Crystals of space group Cmmm, with calculated Fermi velocity, maximum atomic spin moment and degree of spin polarisation near the Fermi level

The data cover 9 crystals of space group Cmmm. Their Fermi velocity, maximum atomic spin moment and degree of spin polarisation near the Fermi level were computed in FLEUR MaX-R8.1 at the PW91 level. Before these calculations, all structures were relaxed with PBEsol.

```
crystal  mean Fermi velocity (×10⁵ m/s)  max. spin moment of an atom (μB)  degree of spin polarisation (%)
MnAu3                               5.9                              3.91                            29.18
MnZn3                               4.1                              2.73                            41.95
Co2NiPd                             3.2                              1.80                            74.21
InCo2Ni                             1.9                              1.19                            74.20
Co2NiPt                             3.3                              1.73                            66.86
Fe3Pd                               2.5                              2.70                            66.52
Co3Pd                               2.9                              1.78                            75.91
MnCu3                               4.4                              3.25                            30.87
MnAg3                               5.3                              3.82                            39.09
```

As a rule, a larger maximum atomic spin moment comes with a higher Fermi velocity. The trend is clear but not strict. Fe3Pd and Co2NiPt go against this tendency. Fe3Pd has the larger maximum atomic spin moment of the two (2.70 μB against 1.73 μB). Yet its Fermi velocity is lower (2.5 ×10⁵ m/s against 3.3 ×10⁵ m/s).

In the series MnCu3 4.4 ×10⁵ m/s, MnAg3 5.3 ×10⁵ m/s, MnAu3 5.9 ×10⁵ m/s, only one element changes, moving down its group. The Fermi velocity increases every time. The mean Fermi velocity is 4.9 ×10⁵ m/s for the 4 crystals that contain manganese. It is 2.8 ×10⁵ m/s for the remaining crystals.